Computed values of density, mean nearest-neighbour distance, minimum optical phonon frequency and Debye temperature for crystals of space group Pmm2

Listed here are 18 crystals of space group Pmm2 together with their density, mean nearest-neighbour distance, minimum optical phonon frequency and Debye temperature, each calculated with PET-MAD-S 1.6 in UPET 0.3.1.

| crystal | density (g/cm³) | mean nearest-neighbour distance (Å) | min. optical phonon at Γ (cm⁻¹) | elastic Debye temperature (K) |
|---|---|---|---|---|
| HfTi2VN4 | 8.1 | 2.1238 | 188.2 | 733 |
| TaNb2VN4 | 9.5 | 2.1790 | 176.0 | 726 |
| B4SbAsP2 | 4.6 | 2.0316 | 134.8 | 710 |
| ZrHf3CN3 | 11.8 | 2.2672 | 96.5 | 511 |
| TaVP2 | 8.4 | 2.4455 | 137.1 | 505 |
| NbWSiC | 9.7 | 2.3145 | 144.0 | 448 |
| AlBSbAs | 4.7 | 2.2831 | 114.2 | 387 |
| VPtIrRe | 18.3 | 2.6809 | 93.0 | 370 |
| Ta3Nb3Al2 | 10.4 | 2.6389 | 82.6 | 308 |
| NaY2Zn8In | 6.2 | 2.6925 | 38.1 | 265 |
| Cu6SnPb | 10.0 | 2.5941 | 70.6 | 252 |
| SrZr2PbS6 | 4.3 | 2.5587 | 37.3 | 237 |
| GaIn2AuP4 | 5.6 | 2.4173 | 59.0 | 236 |
| AlGa3Bi3P | 6.4 | 2.6288 | 43.0 | 229 |
| GaIn3Sb3P | 5.4 | 2.6862 | 37.5 | 222 |
| AlGaIn2Sb4 | 5.3 | 2.7174 | 44.7 | 219 |
| TlCuSeS | 6.6 | 2.4083 | 45.3 | 201 |
| Ba4AlSn3 | 4.9 | 3.2744 | 30.0 | 178 |

Of the crystals in the table, HfTi2VN4 has the highest Debye temperature (733 K) and Ba4AlSn3 the lowest (178 K). Crystals with a higher minimum optical phonon frequency tend to have a higher Debye temperature as well. Comparing TlCuSeS with SrZr2PbS6 gives a counterexample. The minimum optical phonon frequency is higher for TlCuSeS (45.3 cm⁻¹ against 37.3 cm⁻¹), while the Debye temperature is lower (201 K against 237 K). Likewise, GaIn2AuP4 does not follow the tendency when set beside NaY2Zn8In. Its minimum optical phonon frequency is higher (59.0 cm⁻¹ against 38.1 cm⁻¹ for NaY2Zn8In), and yet its Debye temperature (236 K) is lower than that of NaY2Zn8In (265 K). The 3 crystals that contain nitrogen have a mean Debye temperature of 657 K, the remaining ones a mean of 318 K.